The mean nearest-neighbour distance, work function and surface energy of 10 films with (101) faces were calculated with PBEsol in VASP and are listed below.

```
crystal        crystal structure    film  mean nearest-neighbour distance (Å)  work function (eV)  surface energy (J/m²)
Zr2Ir(101)                I4/mcm   4.3 Å                                 2.57                3.68                  1.909
CuBi2(101)                I4/mcm   6.6 Å                                 2.71                4.18                  0.396
BaNi2As2(101)             I4/mmm   3.8 Å                                 2.43                4.37                  0.779
TiSb2(101)                I4/mcm   6.5 Å                                 2.76                4.38                  1.093
Al2Cu(101)                I4/mcm   7.5 Å                                 2.49                4.50                  1.306
ZnIr2B2(101)              I4/mmm   5.8 Å                                 2.16                4.69                  2.449
YTi2S4I(101)              P4/mmm  12.4 Å                                 2.40                4.79                  0.302
TlNi2Se2(101)             I4/mmm  11.0 Å                                 2.42                4.86                  0.469
FeNi(101)                 P4/mmm   6.1 Å                                 2.45                5.00                  2.498
PtS(101)                P4_2/mmc   6.0 Å                                 2.25                5.53                  0.861
```

Range of the surface energy: from 0.302 J/m² for YTi2S4I(101) to 2.498 J/m² for FeNi(101). No clear link between surface energy and work function is visible here.